This table covers 8 films with (100) faces. It shows work function and density of states near the Fermi level. These were computed with r2SCAN, using the unnamed code. These calculations start from structures relaxed with PBEsol.

```
crystal        crystal structure                    film  work function (eV)  DOS within 0.2 eV of the Fermi level (states/eV per atom)
TaWMo(100)                     –  8 Å, Mo at the surface               4.048                                                        0.9
TiNbO4(100)                I-4m2                   3.9 Å               3.837                                                        0.3
ZrHf4C5(100)                C2/m                  14.1 Å               3.806                                                        0.4
Ti2Si3Ge(100)                 C2                   8.4 Å               4.247                                                        0.4
ZrPtSi2(100)              Pmn2_1                   6.1 Å               4.311                                                        0.5
CaSb2(100)                  Cmcm                   9.1 Å               3.665                                                        0.4
CoPtSi2(100)              Pmn2_1                   8.6 Å               4.849                                                        0.5
NiPtMo(100)                 Imm2                   4.0 Å               4.867                                                        1.1
```

NiPtMo(100) has the highest density of states near the Fermi level, at 1.1 states/eV per atom. TiNbO4(100) has the lowest, at 0.3 states/eV per atom. There is a tendency here. A higher density of states near the Fermi level mostly means a larger work function. The tendency does not hold for CaSb2(100) and TiNbO4(100). The density of states near the Fermi level is 0.4 states/eV per atom for CaSb2(100) and 0.3 states/eV per atom for TiNbO4(100). The work function is 3.665 eV for CaSb2(100) and 3.837 eV for TiNbO4(100), so smaller for CaSb2(100).